Using vdW-DF-cx as implemented in SIESTA, the band gaps of 7 crystals of space group R-3m that contain nitrogen were calculated. The results are shown below. The calculations start from structures that had been relaxed beforehand with PBE. Unlike the other columns, the mean atomic mass comes from the formula alone and not from the calculations.

| crystal | band gap (eV) | mean atomic mass (u) |
|---|---|---|
| ScBN2 | 0.0 | 20.9 |
| ScAlN2 | 0.5 | 25.0 |
| ScGaN2 | 0.8 | 35.7 |
| Zr3Si3N8 | 1.0 | 33.6 |
| ScInN2 | 1.0 | 46.9 |
| Zr3Ge3N8 | 1.1 | 43.1 |
| Zr3Sn3N8 | 1.7 | 53.0 |

Of all entries, ScBN2 has the smallest band gap at 0.0 eV, and Zr3Sn3N8 the largest at 1.7 eV. Where the mean atomic mass is higher, the band gap is mostly larger as well.

For ScGaN2 (mean atomic mass 35.7 u, band gap 0.8 eV) and Zr3Si3N8 (mean atomic mass 33.6 u, band gap 1.0 eV), the tendency fails: the higher mean atomic mass belongs to ScGaN2, yet its band gap is smaller. The 3 crystals that contain zirconium have a mean band gap of 1.3 eV, and the others one of 0.6 eV.